I used VASP with rSCAN to calculate the band gap, effective electron mass and effective hole mass of 8 crystals that contain lead, and the table lists the results. I took the structures from an earlier relaxation with PBE. The column of mean atomic masses is derived from the formulas alone.

| crystal | structure | mean atomic mass (u) | band gap (eV) | electron mass (mₑ) | hole mass (mₑ) |
|---|---|---|---|---|---|
| CsPbBr3 | cubic perovskite | 116.0 | 2.1 | 0.238 | 0.2 |
| CdPbSe2 | Pmn2_1 | 119.4 | 1.2 | 1.017 | 0.6 |
| BaPbSeS | R3m | 113.9 | 2.0 | 0.273 | 0.4 |
| Si4GePbN8 | R3m | 36.0 | 1.3 | 0.329 | 1.0 |
| MgPbSeS | R3m | 85.6 | 1.1 | 0.304 | 0.3 |
| CdPbSeS | Cm | 107.7 | 1.5 | 0.551 | 0.7 |
| HgPb2S3 | P-3m1 | 118.5 | 0.3 | 0.179 | 0.3 |
| Cs2Pb2Br3Cl3 | P-4m2 | 102.6 | 2.3 | 0.267 | 0.2 |

As a tendency, the effective electron mass and the effective hole mass rise together: the crystals whose effective electron mass is larger are mostly those whose effective hole mass is larger. The tendency does not hold for CdPbSe2 and Si4GePbN8. The effective electron mass is 1.017 mₑ for CdPbSe2 and 0.329 mₑ for Si4GePbN8, so it is larger for CdPbSe2, whereas the effective hole mass of CdPbSe2 (0.6 mₑ) is smaller than that of Si4GePbN8 (1.0 mₑ). Cs2Pb2Br3Cl3 and HgPb2S3 form another exception. In my results the effective electron mass of Cs2Pb2Br3Cl3 is 0.267 mₑ and that of HgPb2S3 is 0.179 mₑ, making it the larger effective electron mass of the two. The effective hole mass of Cs2Pb2Br3Cl3, however, is 0.2 mₑ, which is smaller than the 0.3 mₑ found for HgPb2S3. The effective electron mass ranges from 0.179 mₑ for HgPb2S3 to 1.017 mₑ for CdPbSe2.